For 14 point defects in crystals that contain oxygen, the following table gives the maximum atomic spin moment and gap between filled and empty levels. These values come from calculations with r2SCAN, carried out in the unnamed plane-wave code. Before these calculations, the crystal structures had been relaxed with a different method, namely PBEsol.

```
crystal     crystal structure                                                               defect  max. spin moment of an atom (μB)  gap between filled and empty levels (eV)
GeTe2O6                P2_1/c                                           Cl-doped, cell of 36 atoms                             0.128                                      1.22
Al2GaInO6                  Cm                                           Pb-doped, cell of 40 atoms                             0.273                                      0.13
ZnIn2O4                spinel                                         In vacancy, cell of 27 atoms                             0.419                                      0.00
AlPO4                     I-4  Al vacancy, −1% biaxial strain in the (001) plane, cell of 29 atoms                             0.452                                      0.26
AlGa3O6                    Cm                                                              8.33% N                             0.520                                      0.87
Ta2O5                    Cmmm                       20% N, +0.8% biaxial strain in the (001) plane                             0.569                                      0.62
La2Ti2O7               Cmc2_1                                                              7.14% N                             0.586                                      0.86
Ga4SiSnO10               Amm2                                                                 5% N                             0.596                                      1.25
ZnSiO3                     Cm                           Si vacancy (4-fold site), cell of 29 atoms                             0.611                                      0.00
Ta3VO10                    Pm                                                               2.5% N                             0.612                                      1.09
K2NbSbO6                 Pmm2                                         Sb vacancy, cell of 39 atoms                             0.640                                      0.00
Hf2TiVO8                   Pm                            O vacancy (site 6 of 8), cell of 23 atoms                             0.740                                      0.39
TiO2                     Imma     V-doped, +3% biaxial strain in the (100) plane, cell of 30 atoms                             0.764                                      0.57
K2TaSbO6                Fm-3m                           middle pair of N dopants, cell of 40 atoms                             1.277                                      0.81
```

Of all the crystals in the table, K2TaSbO6 (middle pair of N dopants) has the largest maximum atomic spin moment, at 1.277 μB, whereas Cl-doped GeTe2O6 has the smallest maximum atomic spin moment, at 0.128 μB. The maximum atomic spin moment does not appear to follow the gap between filled and empty levels in any clear way for these crystals. The 3 crystals that contain tantalum have a mean maximum atomic spin moment of 0.819 μB, compared with 0.521 μB for the remaining ones.